Crystals of space group Fm-3m compared by volume per atom and minimum direct gap

What follows is a table of 16 crystals of space group Fm-3m. For each, the volume per atom and minimum direct gap come from calculations with WC, carried out in GPAW.

| crystal | volume per atom (Å³) | minimum direct gap (eV) |
|---|---|---|
| Rb2PdBr6 | 30.75 | 0.44 |
| K3Sb | 36.89 | 0.86 |
| Rb2PdCl6 | 26.51 | 1.21 |
| BaSrTi2O6 | 12.26 | 1.81 |
| Rb2TeBr6 | 34.43 | 2.14 |
| PbF3 | 22.31 | 2.38 |
| Sr2ZrTiO6 | 12.89 | 2.44 |
| Sr2TiSnO6 | 12.58 | 3.19 |
| BaSrZr2O6 | 14.32 | 3.23 |
| SnF3 | 20.24 | 3.23 |
| BaSrHf2O6 | 14.21 | 3.59 |
| Cs2NaYBr6 | 35.56 | 4.18 |
| Cs2NaLaCl6 | 32.77 | 4.93 |
| Rb2KScF6 | 18.34 | 6.61 |
| Cs2NaYF6 | 18.28 | 7.14 |
| Rb2SiF6 | 16.80 | 7.31 |

- Among these crystals, no consistent link between the minimum direct gap and the volume per atom stands out.
- Of all the crystals in the table, Rb2SiF6 has the largest minimum direct gap, at 7.31 eV, and Rb2PdBr6 has the smallest, at 0.44 eV.
- On average, the minimum direct gap is 5.33 eV for the 5 crystals that contain fluorine and 2.55 eV for the remaining ones.